### Table of band gap and surface energy for films with (10-10) faces that contain sulfur

We calculated band gap and surface energy for 12 films with (10-10) faces that contain sulfur. The method was PBEsol. The program was the unnamed code. The results are listed below.

```
crystal               crystal structure    film  band gap (eV)  surface energy (J/m²)
Al2S3(10-10)                       R-3c   3.5 Å            2.9                  0.296
MgCd5SeS5(10-10)                   P31m  12.4 Å            1.8                  0.394
Zn2CdHg3Se3S3(10-10)               P31m   6.2 Å            1.7                  0.281
K2HfSb2S6(10-10)                    P-3  17.6 Å            1.6                  0.418
Pb2SeS(10-10)                      R-3m   4.9 Å            1.1                  0.334
PbSnS2(10-10)                      R-3m   4.8 Å            0.9                  0.291
Mg2SnS3(10-10)                    P-3m1  16.4 Å            0.8                  0.784
ZnHgS2(10-10)                    P6_3mc  10.2 Å            0.7                  0.347
LuS(10-10)                    NiAs type  18.8 Å            0.0                  1.054
Sn3Te2S(10-10)                    P-3m1   3.7 Å            0.0                  0.538
CoS(10-10)                    NiAs type   5.7 Å            0.0                  0.553
ZrS(10-10)                    NiAs type   5.8 Å            0.0                  1.236
```

The surface energy ranges from 0.281 J/m² for Zn2CdHg3Se3S3(10-10) to 1.236 J/m² for ZrS(10-10). The band gaps mostly run against the surface energies. A crystal with a higher surface energy usually has a smaller band gap. Compare MgCd5SeS5(10-10) with PbSnS2(10-10). The surface energy of MgCd5SeS5(10-10), 0.394 J/m², is higher than the 0.291 J/m² of PbSnS2(10-10). The band gap of MgCd5SeS5(10-10), 1.8 eV, is larger than the 0.9 eV of PbSnS2(10-10). This goes against the tendency.